# Density and mean nearest-neighbour distance for a set of crystals that contain cadmium

Listed below are 15 crystals that contain cadmium with their density and mean nearest-neighbour distance. The values were calculated in MACE 0.3.16 at the MACE-MPA-0 level. The mean atomic mass in the table was not a result of the calculations but followed from the formula.

```
crystal     structure  density (g/cm³)  mean atomic mass (u)  mean nearest-neighbour distance (Å)
Cd2TeS          P-4m2             5.14                  96.1                                 2.67
Cd3HgO4         Pm-3m             8.92                  75.2                                 2.41
SrCd2SbP         P3m1             5.55                  93.0                                 2.86
In2CdSiO6      P4/mmm             6.31                  46.6                                 2.02
CdPbS2         P4/mmm             6.62                  95.9                                 2.89
Ba2CdTeS6        I4/m             4.33                  70.7                                 2.75
CdPb3Te4         C2/m             7.69                 155.6                                 3.16
Mg2ZnCdS4          Cm             3.18                  44.3                                 2.42
Cd5Se4O        I4/mmm             6.75                  89.4                                 2.59
In2CdSiO6       P-6m2             5.80                  46.6                                 1.96
MgZn2Cd3O6       P31m             5.59                  49.0                                 2.05
Mg2ZnCdO4        P4mm             5.43                  36.3                                 2.09
Zn3CdTe4          R3m             5.40                 102.4                                 2.71
Ba2CdHgO4      P4/mmm             6.33                  81.5                                 2.26
CdAs             Pbca             6.20                  93.7                                 2.58
```

No crystal in the table had a mean nearest-neighbour distance above that of CdPb3Te4, which was 3.16 Å, or below that of In2CdSiO6 (P-6m2), which was 1.96 Å. In most cases, a larger mean nearest-neighbour distance went with a higher mean atomic mass.

Ba2CdTeS6 and CdAs went against this. With a mean nearest-neighbour distance of 2.75 Å, Ba2CdTeS6 exceeded CdAs, at 2.58 Å, yet the mean atomic mass of Ba2CdTeS6 was 70.7 u and thus lower than the 93.7 u of CdAs. A further exception was found for SrCd2SbP and Cd2TeS: SrCd2SbP had the larger mean nearest-neighbour distance (2.86 Å against 2.67 Å), yet its mean atomic mass was lower than that of Cd2TeS (93.0 u against 96.1 u).